**Minimum direct gap and density of crystals that contain sulfur**

We calculated the minimum direct gap and density of 6 crystals that contain sulfur with HSE06+D3(BJ), using VASP. The results are shown in the table below. The mean atomic mass in the table comes from the formula of each crystal, not from the calculations.

```
crystal,structure,minimum direct gap (eV),mean atomic mass (u),density (g/cm³)
ZnS,P6_222,3.1,48.7,4.7
HgS,P3_221,2.1,116.3,8.4
InS,R3m,1.7,73.4,4.8
As3PS6,Pm,1.4,44.8,3.6
SnS2,P6_3mc,2.4,60.9,4.7
CS2,rutile,3.8,25.4,1.6
```

- There is a tendency in the table: where the density is higher, the mean atomic mass is usually higher as well. It is a tendency, not a strict law, so some crystals may not follow it.
- Let us recall how density is found. We take the mean atomic mass in u, divide it by the volume per atom in Å³, and multiply by 1.6605. The result is the density in g/cm³.
- Of all the crystals in the table, HgS has the highest density, at 8.4 g/cm³, and CS2 has the lowest density, at 1.6 g/cm³.